Here you will find 15 crystals with the bcc structure, each with its density of states near the Fermi level, volume per atom and Fermi velocity as calculated in Quantum ESPRESSO at the AM05 level.

```
crystal  DOS within 0.2 eV of the Fermi level (states/eV per atom)  volume per atom (Å³)  mean Fermi velocity (×10⁵ m/s)
Cs                                                           1.290                 117.6                             5.5
Rb                                                           0.901                  91.4                             7.4
Na                                                           0.466                  37.2                            10.6
Bi                                                           0.640                  30.0                            13.8
Sb                                                           0.596                  25.8                            14.7
Li                                                           0.481                  20.6                             8.4
As                                                           0.512                  17.9                            15.1
Ta                                                           1.295                  17.6                             6.2
Pt                                                           0.948                  15.1                             6.9
Ir                                                           1.931                  14.5                             3.6
Ru                                                           1.895                  13.7                             3.8
Cu                                                           0.308                  11.3                            10.8
Fe                                                           0.931                  10.8                             4.1
Co                                                           1.484                  10.5                             3.2
Ni                                                           1.745                  10.4                             2.5
```

The highest Fermi velocity belongs to As, and the lowest to Ni. A higher density of states near the Fermi level tends to come with a lower Fermi velocity in this table. Bi does not fit this tendency. Its density of states near the Fermi level is higher than that of Li (0.640 states/eV per atom against 0.481 states/eV per atom), yet its Fermi velocity is higher (13.8 ×10⁵ m/s against 8.4 ×10⁵ m/s). The same break in the trend shows up for Sb and Na. Although Sb has the higher density of states near the Fermi level of the two (0.596 states/eV per atom versus 0.466 states/eV per atom), its Fermi velocity (14.7 ×10⁵ m/s) is higher than that of Na (10.6 ×10⁵ m/s).